We calculated the change in volume per atom and distance to the site's neighbours of 10 point defects in crystals that contain aluminium with SevenNet-l3i5, running the calculations in SevenNet. The table gathers the results.

| crystal | crystal structure | defect | change in volume (%) | mean distance to neighbours (Å) |
|---|---|---|---|---|
| Ca4AlBi | P4mm | Na-doped, cell of 24 atoms | 0.60 | 3.532 |
| AlRe2 | I4/mmm | Mn-doped, cell of 27 atoms | -0.50 | 2.812 |
| Al10WMo | P312 | Zn-doped, cell of 36 atoms | -0.01 | 2.809 |
| V3Al | Pm-3n | Cd-doped, cell of 32 atoms | 1.37 | 2.779 |
| Al2NiRu | P4/mmm | 25% Pd | -0.26 | 2.752 |
| Al4Te2SeS | Pm | 6.25% Sn, +0.5% biaxial strain in the (100) plane | 0.63 | 2.661 |
| GaAlP2 | R3m | Se-doped, +4.5% biaxial strain in the (0001) plane, cell of 28 atoms | 0.42 | 2.592 |
| Al4Bi2O9 | Pbam | Se-doped, cell of 30 atoms | 4.82 | 2.506 |
| AlAgO2 | P6_3/mmc | 25% Hg, +1% biaxial strain in the (0001) plane | 3.56 | 2.253 |
| Sc2AlN3 | P2/m | 16.7% C | 1.52 | 2.215 |

A crystal with a larger distance to the site's neighbours will, more often than not, have a smaller change in volume per atom. Not every pair follows this rule. Na-doped Ca4AlBi has a larger distance to the site's neighbours than Al2NiRu with 25% Pd (3.532 Å against 2.752 Å), yet its change in volume per atom is larger: 0.60 % against -0.26 %. A second case worth looking at involves Cd-doped V3Al and Se-doped GaAlP2. Here Cd-doped V3Al has the larger distance to the site's neighbours, with 2.779 Å against 2.592 Å for Se-doped GaAlP2. Its change in volume per atom, however, is larger, at 1.37 % compared with 0.42 % for Se-doped GaAlP2.